**Results for crystals that contain bismuth: Young's modulus, density and longitudinal speed of sound**

My calculations with PBEsol in the unnamed plane-wave code gave the Young's modulus, density and longitudinal speed of sound of the 12 crystals that contain bismuth shown in the table.

```
crystal	Young's modulus (GPa)	density (g/cm³)	longitudinal speed of sound (km/s)
VFeBi (half-Heusler)	82	10.4	4.32
Ni2SnBi (P-3m1)	129	10.4	4.18
V2Fe2BiSb (P-4m2)	122	9.3	4.93
YPdBi (half-Heusler)	108	9.2	3.95
TiBiO3 (cubic perovskite)	131	8.4	5.53
CdBi2O6 (Pmn2_1)	131	8.1	4.48
ZnBi2O6 (Pmn2_1)	111	8.0	4.27
ScGeBiTe4 (Cmme)	64	6.5	3.53
NaBiSe2 (R-3m)	55	6.1	3.30
Ba2Na4SrCaBi4 (C2/m)	45	5.6	3.03
Sr2NbBiO6 (Amm2)	29	4.2	3.61
ScBiO4 (I-4)	12	3.3	2.12
```

As far as I can see, the Young's modulus tends to be higher where the density is higher, with some exceptions. An example that breaks the pattern is VFeBi compared with CdBi2O6. Its density (10.4 g/cm³) is higher than that of CdBi2O6 (8.1 g/cm³), and still its Young's modulus (82 GPa) is lower than the 131 GPa of CdBi2O6.